Crystals of two elements and their calculated minimum direct gap, density and mean nearest-neighbour distance

For 10 crystals of two elements, the minimum direct gap, density and mean nearest-neighbour distance were obtained from WC calculations in SIESTA 5.4.2 and are collected in the following table. The mean atomic mass is included for reference and is derived from the chemical formula rather than from the calculations.

\begin{tabular}{lrrrrr}
\hline
crystal & structure & minimum direct gap (eV) & density (g/cm³) & mean nearest-neighbour distance (Å) & mean atomic mass (u) \\
\hline
ScN & zinc blende & 2.361 & 3.4 & 2.10 & 29 \\
BaS3 & P-42\_1m & 1.295 & 4.1 & 2.38 & 58 \\
Sc2O3 & C2/m & 3.900 & 3.8 & 2.03 & 28 \\
AlN & zinc blende & 4.232 & 3.2 & 1.90 & 20 \\
SnO2 & P6\_3/mmc & 0.857 & 2.8 & 1.94 & 50 \\
WO3 & ReO3 type & 1.544 & 6.9 & 1.91 & 58 \\
InSe & Pnnm & 1.083 & 6.2 & 2.68 & 97 \\
Na3As & P6\_3/mmc & 0.152 & 2.4 & 2.95 & 36 \\
CdS & P6\_3mc & 1.195 & 4.8 & 2.54 & 72 \\
Ta2O5 & Pmmn & 2.683 & 7.6 & 1.93 & 63 \\
\hline
\end{tabular}

A larger mean nearest-neighbour distance is generally accompanied by a smaller minimum direct gap, although the trend is not strict. A deviation is observed for BaS3 compared with SnO2. Its mean nearest-neighbour distance is larger (2.38 Å against 1.94 Å), but its minimum direct gap (1.295 eV) is larger than that of SnO2 (0.857 eV). The trend is not followed by Sc2O3 and WO3 either. With 2.03 Å, Sc2O3 has the larger mean nearest-neighbour distance of the two (compared with 1.91 Å for WO3), but its minimum direct gap of 3.900 eV is larger than that of WO3, 1.544 eV.